The table lists the change in volume per atom and distance to the site's neighbours of 7 point defects in crystals that contain tin, calculated with HSE06 in the unnamed code.

```
crystal	crystal structure	defect	change in volume (%)	mean distance to neighbours (Å)
SnTe	rock salt	3.7% S	0.9	3.11
Zn2Sn2Sb3As	C2	Pb-doped, cell of 32 atoms	0.2	2.84
Pd9Sn2Bi	P4/mmm	25% Cd	-0.1	2.85
Sn5Se7	C2/m	20% Bi	-0.3	2.82
Pt2Sn3	P6_3/mmc	4.17% Ga	-0.8	2.99
Cu2ZnSnS4	I-4	12.5% Si	-1.1	2.16
Sn	diamond	12.5% Fe	-4.5	2.69
```

Change in volume per atom and distance to the site's neighbours are positively correlated in this set: crystals whose change in volume per atom is larger mostly have a larger distance to the site's neighbours. The trend does not hold for Pb-doped Zn2Sn2Sb3As and Pt2Sn3 with 4.17% Ga. Although the change in volume per atom of Pb-doped Zn2Sn2Sb3As, 0.2 %, is larger than that of Pt2Sn3 with 4.17% Ga, −0.8 %, the distance to the site's neighbours of Pb-doped Zn2Sn2Sb3As (2.84 Å) is smaller than that of Pt2Sn3 with 4.17% Ga (2.99 Å). The largest distance to the site's neighbours in the table belongs to SnTe with 3.7% S (3.11 Å), the smallest distance to the site's neighbours to Cu2ZnSnS4 with 12.5% Si (2.16 Å).